## Table of volume per atom and shear modulus for crystals of space group Pmm2

Below are the volume per atom and shear modulus for 14 crystals of space group Pmm2. All values were calculated with PET-OMat-S using UPET 0.3.1.

| crystal | volume per atom (Å³) | shear modulus (GPa) |
|---|---|---|
| MnNi6Pt | 11.75 | 72.1 |
| Al3Ga3Sb4As2 | 27.91 | 31.4 |
| BaTiH2S2 | 15.58 | 43.5 |
| Cr2TlBiO6 | 13.59 | 35.7 |
| Ag2Pt2WMo3 | 15.85 | 59.9 |
| CuRu3 | 13.42 | 112.4 |
| In3SbP2 | 29.57 | 25.8 |
| ZnSiSbP | 23.54 | 31.5 |
| NiCu5Sn2 | 14.11 | 40.0 |
| Fe2Ni3Pd2Ru | 12.68 | 83.2 |
| Ta3Nb3Sb2 | 18.79 | 70.2 |
| PtIrW2 | 15.35 | 160.0 |
| Cd4TeS3 | 28.44 | 16.2 |
| GaInBiAs | 31.58 | 18.6 |

For the volume per atom, the extremes are GaInBiAs at 31.58 Å³ and MnNi6Pt at 11.75 Å³. On the whole, the volume per atom is smaller where the shear modulus is higher. Ta3Nb3Sb2 goes against this tendency. Its shear modulus is higher than that of Cr2TlBiO6 (70.2 GPa against 35.7 GPa), yet its volume per atom, 18.79 Å³, is larger than the 13.59 Å³ of Cr2TlBiO6.